The band gap and ionisation energy of films that contain gallium

The table below lists the band gap and ionisation energy of 11 films that contain gallium, all calculated with LDA in VASP 6.6.1.

<table>
<tr><th>crystal</th><th>crystal structure</th><th>film</th><th>band gap (eV)</th><th>ionisation energy (eV)</th></tr>
<tr><td>AlGaO3(11-20)</td><td>R3c</td><td>7.3 Å</td><td>2.34</td><td>7.3</td></tr>
<tr><td>Ga2S3(010)</td><td>Cc</td><td>12.6 Å</td><td>1.88</td><td>6.6</td></tr>
<tr><td>GaAgO2(11-20)</td><td>P3m1</td><td>4.6 Å</td><td>1.07</td><td>6.3</td></tr>
<tr><td>Ga3B2N5(110)</td><td>–</td><td>8 Å, B at the surface</td><td>1.30</td><td>6.2</td></tr>
<tr><td>AgGaS2(110)</td><td>I-42d</td><td>7.9 Å</td><td>1.69</td><td>6.1</td></tr>
<tr><td>Ga3AlAs4(010)</td><td>Cm</td><td>4.0 Å</td><td>1.74</td><td>5.8</td></tr>
<tr><td>Al2Ga3As2P3(11-20)</td><td>R3m</td><td>3.9 Å</td><td>1.74</td><td>5.8</td></tr>
<tr><td>Al2Ga3P5(010)</td><td>Cm</td><td>7.7 Å</td><td>1.14</td><td>5.7</td></tr>
<tr><td>GaTlSe2(100)</td><td>I4/mcm</td><td>15.6 Å</td><td>0.40</td><td>5.6</td></tr>
<tr><td>GaAs(10-10)</td><td>wurtzite</td><td>6.9 Å</td><td>1.04</td><td>5.1</td></tr>
<tr><td>ScGaN2(11-20)</td><td>R-3m</td><td>7.7 Å</td><td>0.75</td><td>4.2</td></tr>
</table>

In general, the ionisation energy is higher where the band gap is larger, with some exceptions. Not every pair follows this rule. With 1.74 eV against 1.07 eV, Ga3AlAs4(010) has a larger band gap than GaAgO2(11-20), but its ionisation energy is lower: 5.8 eV compared with 6.3 eV.